Here we collect calculated mean nearest-neighbour distance and minimum direct gap for 11 films with (100) faces. The calculations used PBEsol and were run in GPAW.

| crystal | crystal structure | film | mean nearest-neighbour distance (Å) | minimum direct gap (eV) |
|---|---|---|---|---|
| Al4GaAs5(100) | I-4 | 9.0 Å | 2.491 | 0.545 |
| AlGa2As3(100) | Imm2 | 10.1 Å | 2.448 | 1.217 |
| AlGa2Sb3(100) | Imm2 | 4.3 Å | 2.607 | 1.310 |
| AlInP2(100) | P-4m2 | 10.0 Å | 2.419 | 1.315 |
| Al3AsP2(100) | Imm2 | 3.9 Å | 2.319 | 2.238 |
| ZrTiO4(100) | Pmma | 7.8 Å | 1.919 | 2.917 |
| RbGeCl3(100) | P2_1/m | 10.9 Å | 2.516 | 3.728 |
| Cs5Br4Cl(100) | I4/m | 11.3 Å | 3.447 | 4.105 |
| YClO(100) | P4/nmm | 5.8 Å | 2.381 | 4.228 |
| SiO2(100) | rutile | 14.7 Å | 1.757 | 4.561 |
| SrBrF(100) | P4/nmm | 4.2 Å | 2.624 | 4.819 |

For this set of crystals, the mean nearest-neighbour distance does not follow the minimum direct gap in any obvious way.